# Crystals of space group Pm that contain germanium and their band gap, volume per atom and lattice parameter b

Calculations with LDA in Quantum ESPRESSO 7.5 provide the band gap, volume per atom and lattice parameter b of 12 crystals of space group Pm that contain germanium, which are given in the table below.

```
crystal	band gap (eV)	volume per atom (Å³)	b (Å)
Si5GeN8	4.07	10.563	2.92
HfSi4GeN8	2.87	11.541	2.99
ZrTiSiGe	0.00	16.110	3.71
Hf5GeN8	1.35	14.831	3.46
Si2GeN4	3.81	10.854	2.95
Si2Ge3SnN8	2.43	12.006	3.06
Ge2SiN4	3.15	11.483	3.00
NiPtSiGe	0.00	13.655	3.46
NiPdSiGe	0.00	13.470	3.39
GeSn5N8	0.43	15.299	3.35
NiRuSiGe	0.00	12.882	3.05
SiGePb2O8	0.34	10.925	3.06
```

The lattice parameter b and the band gap tend to move in opposite directions: where the lattice parameter b is larger, the band gap is usually smaller. Compare Hf5GeN8 with NiRuSiGe. The lattice parameter b is larger for Hf5GeN8 (3.46 Å, against 3.05 Å), while the band gap of Hf5GeN8 is larger (1.35 eV, against 0.00 eV). With lattice parameter b values of 3.06 Å and 3.05 Å, Si2Ge3SnN8 and NiRuSiGe are close in this respect. Their band gaps, 2.43 eV and 0.00 eV, are not.